Shear modulus, magnetocrystalline anisotropy energy and orbital moment of the most magnetic element for crystals that contain cobalt

We calculated the shear modulus, magnetocrystalline anisotropy energy and orbital moment of the most magnetic element of 8 crystals that contain cobalt with r2SCAN, using the unnamed code. The values are collected below.

| crystal | structure | shear modulus (GPa) | magnetic anisotropy, positive for an easy axis (meV/atom) | orbital moment of the most magnetic element (μB) |
|---|---|---|---|---|
| CaCoNiSn2 | I-4m2 | 24.8 | -0.04 | 0.0712 |
| Sc2GaCo | P4/mmm | 53.4 | 0.01 | 0.0442 |
| CoPt7 | Fm-3m | 78.6 | 0.00 | 0.0431 |
| ZnFeCo2 | Heusler | 71.3 | 0.00 | 0.0393 |
| MnCoRhGe | F-43m | 80.6 | 0.00 | 0.0166 |
| Mn4Co3Pt | P4/mmm | 103.1 | 0.31 | 0.0112 |
| Mn4Co3Ni | P4/mmm | 109.3 | 0.01 | 0.0072 |
| Mn4Co3Pd | P4/mmm | 94.8 | 0.03 | 0.0069 |

The shear modulus is highest for Mn4Co3Ni and lowest for CaCoNiSn2, with values of 109.3 GPa and 24.8 GPa. The orbital moment of the most magnetic element mostly runs against the shear modulus. A crystal whose shear modulus is higher usually has a lower orbital moment of the most magnetic element. Compare CoPt7 and ZnFeCo2: the shear modulus of CoPt7 is higher (78.6 GPa against 71.3 GPa), while its orbital moment of the most magnetic element of 0.0431 μB is higher than the 0.0393 μB of ZnFeCo2. The series Mn4Co3Ni 109.3 GPa, Mn4Co3Pd 94.8 GPa, Mn4Co3Pt 103.1 GPa shows no steady trend in the shear modulus down the group.